**Shear modulus and minimum optical phonon frequency across a set of crystals of four elements**

The table lists the shear modulus and minimum optical phonon frequency of 8 crystals of four elements, all calculated with PET-MAD-S 1.6 in UPET.

\begin{tabular}{lrr}
\hline
crystal & shear modulus (GPa) & min. optical phonon at Γ (cm⁻¹) \\
\hline
Sc4GaInN6 (C2/m) & 128.83 & 106.93 \\
AlCdIr4B4 (C2/m) & 74.70 & 88.23 \\
ZnSiSbAs (I2\_12\_12\_1) & 36.69 & 70.71 \\
Ga2InHg3C3 (P-62m) & 34.62 & 42.97 \\
AlInSbN (P3m1) & 30.73 & 74.99 \\
BaPd2TeC (P4mm) & 24.25 & 63.36 \\
Zn2HgSeS2 (Imm2) & 22.81 & 25.67 \\
KNaGeF6 (F-43m) & 21.49 & 46.00 \\
\hline
\end{tabular}

Among these crystals, Sc4GaInN6 has the highest minimum optical phonon frequency, at 106.93 cm⁻¹, while Zn2HgSeS2 has the lowest, at 25.67 cm⁻¹. The minimum optical phonon frequency and the shear modulus tend to rise together: crystals with a higher minimum optical phonon frequency mostly show a higher shear modulus. The tendency does not hold for BaPd2TeC and Ga2InHg3C3. Of the two, BaPd2TeC has the higher minimum optical phonon frequency (63.36 cm⁻¹ against 42.97 cm⁻¹), while its shear modulus is lower: 24.25 GPa against 34.62 GPa.

Whether every one of these crystals can actually be made is not something these calculations can show. Some of them exist only on paper.